Using PBE+D3(BJ) as implemented in SIESTA, the electron affinity, ionisation energy and minimum direct gap were computed for 7 films that contain phosphorus. The table summarizes these values. The crystal structures were relaxed beforehand with a different method, r2SCAN.

| crystal | crystal structure | film | electron affinity (eV) | ionisation energy (eV) | minimum direct gap (eV) |
|---|---|---|---|---|---|
| Ga6Sb2AsP3(100) | C2 | 12.3 Å | 3.8 | 4.8 | 0.9 |
| InB3Sb2P2(11-20) | R3m | 9.3 Å | 4.3 | 4.7 | 0.6 |
| In5Sb2AsP2(010) | Cm | 8.7 Å | 3.6 | 4.7 | 1.1 |
| MgGeP2(010) | Pna2_1 | 8.2 Å | 3.9 | 5.3 | 1.6 |
| Al2AsP(11-20) | R3m | 3.9 Å | 3.5 | 5.7 | 2.3 |
| In3AsP2(11-20) | P3m1 | 8.5 Å | 3.7 | 5.0 | 1.3 |
| CsCd4P3(11-20) | R-3m | 8.7 Å | 3.1 | 3.8 | 0.7 |

Crystals with a higher ionisation energy tend to have a larger minimum direct gap as well, although the relation is not strict. The comparison of Ga6Sb2AsP3(100) with In5Sb2AsP2(010) runs against this pattern. Although Ga6Sb2AsP3(100) has a higher ionisation energy (4.8 eV versus 4.7 eV), its minimum direct gap of 0.9 eV is smaller than that of In5Sb2AsP2(010) (1.1 eV). The values of ionisation energy span the interval between CsCd4P3(11-20), at 3.8 eV, and Al2AsP(11-20), at 5.7 eV.